### Crystals that contain antimony and their minimum direct gaps

Below you'll find minimum direct gaps for 7 crystals that contain antimony. These are calculated values. I used the unnamed code with PBE0. The structures were relaxed first, with PBE. These calculations used them as they were. The mean atomic mass follows from the formula alone. The calculations don't give it.

```
crystal	mean atomic mass (u)	minimum direct gap (eV)
BaSb2O6 (P-31m)	53	5.338
Ga3InSb4 (R3m)	101	0.632
Ga4SbAsP2 (R3m)	67	0.832
Al2Ga3SbAs4 (Imm2)	68	1.786
Al2Ga3Sb5 (R3m)	87	1.288
Ga2In2Sb3P (R3m)	96	0.503
Ta2NbSbO10 (Amm2)	53	5.283
```

Ga2In2Sb3P has the smallest minimum direct gap here, 0.503 eV. At the other end is BaSb2O6, with 5.338 eV. There is a rough inverse trend. A larger minimum direct gap mostly comes with a lower mean atomic mass. The trend breaks for Ga3InSb4 and Ga2In2Sb3P. Their minimum direct gaps are 0.632 eV and 0.503 eV, their mean atomic masses 101 u and 96 u. So Ga3InSb4 has the larger minimum direct gap but a higher mean atomic mass.